The following table gathers calculated minimum optical phonon frequency, volume per atom and elastic constant C11 for 9 crystals that contain silver. The calculations were performed in the chgnet package at the CHGNet 0.3.0 level.

```
crystal	structure	min. optical phonon at Γ (cm⁻¹)	volume per atom (Å³)	C11 (GPa)
AgSn2SbO6	R3	59	15.1	122
Ag3Au	Cu3Au type	68	18.0	100
ZnAg3	Cu3Au type	79	17.2	102
MgAg3	Cu3Au type	73	18.1	67
InAgO3	R3m	105	13.4	140
TaInAg2O5	P4mm	20	15.1	55
InAg2SbO5	P4mm	23	15.1	163
TiAg2MoO6	P4/mmm	-214	12.1	299
InAgMo2O8	I-4	54	13.1	112
```

Of the crystals in the table, TiAg2MoO6 has the highest elastic constant C11, at 299 GPa, and TaInAg2O5 the lowest, at 55 GPa. A larger volume per atom tends to go with a lower elastic constant C11 in this table. The tendency does not hold for InAg2SbO5 and InAgMo2O8. Although the volume per atom of InAg2SbO5 is larger (15.1 Å³ as against 13.1 Å³), its elastic constant C11 of 163 GPa is higher than the 112 GPa of InAgMo2O8.

Negative entries in the table of phonon frequencies are to be read as imaginary frequencies. Their presence shows that the structure, as given, is not stable.